## Computed electronic permittivity and band gap of crystals of space group I4_1/amd

Here you will find calculated values of the electronic permittivity and band gap for 10 crystals of space group I4_1/amd. The calculations were done with r2SCAN in the unnamed plane-wave code.

| crystal | electronic relative permittivity | band gap (eV) |
|---|---|---|
| HfSiO4 | 3.71 | 6.0 |
| ZrGeO4 | 4.16 | 5.1 |
| HfO2 | 3.87 | 5.0 |
| ZrO2 | 4.12 | 4.5 |
| TaBO4 | 4.78 | 4.0 |
| ThO2 | 3.60 | 3.5 |
| PaYO4 | 5.01 | 3.2 |
| TiO2 | 6.01 | 2.5 |
| AuCl | 4.78 | 2.2 |
| CeO2 | 5.16 | 2.0 |

Of all crystals in the table, TiO2 has the highest electronic permittivity (6.01) and ThO2 the lowest (3.60). Crystals with a larger band gap mostly have a lower electronic permittivity, though not in every case. ZrGeO4 and ThO2 go against this tendency. The band gap of ZrGeO4 (5.1 eV) is larger than that of ThO2 (3.5 eV), yet its electronic permittivity (4.16) is higher than the electronic permittivity of ThO2 (3.60). Consider TiO2 6.01, ZrO2 4.12, HfO2 3.87. Here a single element moves down its group, and the electronic permittivity goes down with every step.